Calculated bulk modulus and density for crystals that contain tellurium

For 11 crystals that contain tellurium, I calculated bulk modulus and density with HISS in the unnamed plane-wave code, and the table collects them. Whether every crystal here can be made is not something these calculations show. Some are known only on paper.

```
crystal,structure,bulk modulus (GPa),density (g/cm³)
Zn2AlAuTe4,I-42m,54.95,6.2
GaInAg2TeSe3,P1,51.61,5.7
ZnCd3Te4,P3m1,44.19,5.7
Ga2CuAgTe2SeS,P1,56.15,5.6
Zn3In3As2PTe3,Cm,59.37,5.5
Zn2AlAgTe4,I-42m,50.33,5.5
Ga2CuAgTe2S2,C2,58.24,5.4
Zn3In3AsP2Te3,Cm,61.18,5.4
Be4CdTe5,I-4m2,58.25,5.3
Mg2GaAgTe4,I-42m,42.23,4.8
NaZn2AlTe4,I-42m,40.95,4.6
```

The highest density in the table belongs to Zn2AlAuTe4 at 6.2 g/cm³, and the lowest to NaZn2AlTe4 at 4.6 g/cm³. For these crystals, knowing the density tells you little about the bulk modulus.